The following table gives calculated density of states near the Fermi level and pair interaction energy for 8 point defects in crystals that contain aluminium. The calculations used PBEsol as implemented in the unnamed code.

| crystal | crystal structure | defect | DOS within 0.4 eV of the Fermi level (states/eV per atom) | pair interaction energy, negative for attraction (eV) |
|---|---|---|---|---|
| ThAl2 | cubic Laves | middle pair of Zn dopants, cell of 24 atoms | 0.852 | -0.003 |
| TiAl | P4/mmm | middle pair of Ge dopants, cell of 32 atoms | 0.828 | 0.047 |
| Mn3Al10 | P6_3/mmc | close pair of Ga dopants, cell of 26 atoms | 0.521 | -0.132 |
| TiAl2 | I4_1/amd | far pair of Ge dopants, cell of 24 atoms | 0.500 | 0.084 |
| AlRh | CsCl type | middle pair of Co dopants, cell of 32 atoms | 0.355 | -0.010 |
| AlNi | CsCl type | close pair of Si dopants, cell of 32 atoms | 0.333 | 0.080 |
| Ca2Al7Cu | Cmm2 | far pair of Sn dopants, cell of 30 atoms | 0.292 | 0.345 |
| NbAl6W | I4/mmm | middle pair of Zn dopants, cell of 32 atoms | 0.274 | 0.101 |

Of all entries, the highest density of states near the Fermi level belongs to ThAl2 (middle pair of Zn dopants) (0.852 states/eV per atom) and the lowest density of states near the Fermi level to NbAl6W (middle pair of Zn dopants) (0.274 states/eV per atom). On the whole, the density of states near the Fermi level falls as the pair interaction energy rises, though the trend admits exceptions. Take ThAl2 (middle pair of Zn dopants) and Mn3Al10 (close pair of Ga dopants). The pair interaction energy of ThAl2 (middle pair of Zn dopants) is higher, -0.003 eV against -0.132 eV, but its density of states near the Fermi level, 0.852 states/eV per atom, is higher than that of Mn3Al10 (close pair of Ga dopants), 0.521 states/eV per atom. Another counterexample is TiAl (middle pair of Ge dopants), whose pair interaction energy is higher than that of AlRh (middle pair of Co dopants) (0.047 eV against -0.010 eV), while its density of states near the Fermi level, at 0.828 states/eV per atom, is higher than the 0.355 states/eV per atom of AlRh (middle pair of Co dopants).